Here we compare 15 crystals of space group R-3m. We calculate their minimum optical phonon frequency, maximum zone-centre phonon frequency without LO shift and volume per atom with vdW-DF-C09, using SIESTA. The formula gives the mean atomic mass directly, independent of the calculations.

```json
[
  {"crystal": "MgGeN2", "min. optical phonon at Γ (cm⁻¹)": 221, "mean atomic mass (u)": 31.2, "max. phonon at Γ, no LO shift (cm⁻¹)": 660.4, "volume per atom (Å³)": 9.752},
  {"crystal": "CoPtO2", "min. optical phonon at Γ (cm⁻¹)": 156, "mean atomic mass (u)": 71.5, "max. phonon at Γ, no LO shift (cm⁻¹)": 705.9, "volume per atom (Å³)": 10.181},
  {"crystal": "NaN3", "min. optical phonon at Γ (cm⁻¹)": 128, "mean atomic mass (u)": 16.3, "max. phonon at Γ, no LO shift (cm⁻¹)": 2133.6, "volume per atom (Å³)": 14.300},
  {"crystal": "VAgP2", "min. optical phonon at Γ (cm⁻¹)": -45, "mean atomic mass (u)": 55.2, "max. phonon at Γ, no LO shift (cm⁻¹)": 419.2, "volume per atom (Å³)": 15.096},
  {"crystal": "NbAgP2", "min. optical phonon at Γ (cm⁻¹)": -31, "mean atomic mass (u)": 65.7, "max. phonon at Γ, no LO shift (cm⁻¹)": 355.0, "volume per atom (Å³)": 16.770},
  {"crystal": "MnCl2", "min. optical phonon at Γ (cm⁻¹)": 149, "mean atomic mass (u)": 41.9, "max. phonon at Γ, no LO shift (cm⁻¹)": 262.3, "volume per atom (Å³)": 21.604},
  {"crystal": "NaGaSe2", "min. optical phonon at Γ (cm⁻¹)": 85, "mean atomic mass (u)": 62.7, "max. phonon at Γ, no LO shift (cm⁻¹)": 237.0, "volume per atom (Å³)": 21.872},
  {"crystal": "NiBr2", "min. optical phonon at Γ (cm⁻¹)": 109, "mean atomic mass (u)": 72.8, "max. phonon at Γ, no LO shift (cm⁻¹)": 209.8, "volume per atom (Å³)": 22.368},
  {"crystal": "GaInSe2", "min. optical phonon at Γ (cm⁻¹)": 77, "mean atomic mass (u)": 85.6, "max. phonon at Γ, no LO shift (cm⁻¹)": 158.9, "volume per atom (Å³)": 23.867},
  {"crystal": "CdCl2", "min. optical phonon at Γ (cm⁻¹)": 141, "mean atomic mass (u)": 61.1, "max. phonon at Γ, no LO shift (cm⁻¹)": 234.1, "volume per atom (Å³)": 23.933},
  {"crystal": "CaCl2", "min. optical phonon at Γ (cm⁻¹)": 173, "mean atomic mass (u)": 37.0, "max. phonon at Γ, no LO shift (cm⁻¹)": 231.7, "volume per atom (Å³)": 26.162},
  {"crystal": "LiLaBr4", "min. optical phonon at Γ (cm⁻¹)": -51, "mean atomic mass (u)": 77.6, "max. phonon at Γ, no LO shift (cm⁻¹)": 275.1, "volume per atom (Å³)": 26.987},
  {"crystal": "LiBiBr4", "min. optical phonon at Γ (cm⁻¹)": 21, "mean atomic mass (u)": 89.3, "max. phonon at Γ, no LO shift (cm⁻¹)": 232.2, "volume per atom (Å³)": 27.385},
  {"crystal": "Sb2Te2Se", "min. optical phonon at Γ (cm⁻¹)": 49, "mean atomic mass (u)": 115.5, "max. phonon at Γ, no LO shift (cm⁻¹)": 183.0, "volume per atom (Å³)": 30.921},
  {"crystal": "Bi2Te3", "min. optical phonon at Γ (cm⁻¹)": 48, "mean atomic mass (u)": 160.2, "max. phonon at Γ, no LO shift (cm⁻¹)": 147.7, "volume per atom (Å³)": 34.469}
]
```

The volume per atom is largest for Bi2Te3 and smallest for MgGeN2: 34.469 Å³ against 9.752 Å³. On the whole, the crystals with the higher maximum zone-centre phonon frequency without LO shift have the smaller volume per atom. LiLaBr4 and NiBr2 break the tendency. The maximum zone-centre phonon frequency without LO shift is higher for LiLaBr4 (275.1 cm⁻¹, against 209.8 cm⁻¹), while the volume per atom is larger for LiLaBr4 (26.987 Å³, against 22.368 Å³).

When the table shows a frequency below zero, it reports an imaginary mode. That mode signals that the structure is not stable as it stands.